Calculated maximum atomic spin moment, density of states near the Fermi level and band gap of single layers

Below are the maximum atomic spin moment, density of states near the Fermi level and band gap of 6 single layers. All values were calculated with r2SCAN+rVV10, using the unnamed plane-wave code. The geometries come from an earlier relaxation with rVV10.

```
crystal    max. spin moment of an atom (μB)  DOS within 0.2 eV of the Fermi level (states/eV per atom)  band gap (eV)
CdFeBr4                                 3.6                                                       0.68           0.00
CrTe2                                   3.0                                                       0.43           0.00
VNi3Te8                                 1.8                                                       0.40           0.00
TiVP2Te6                                2.3                                                       0.27           0.00
NiPS4                                   0.9                                                       0.27           0.00
Mn2SbPSe6                               4.0                                                       0.25           0.00
```

Sorting by the density of states near the Fermi level does not give any clear pattern in the maximum atomic spin moment. In the table, Mn2SbPSe6 has the largest maximum atomic spin moment, at 4.0 μB, and NiPS4 has the smallest maximum atomic spin moment, at 0.9 μB.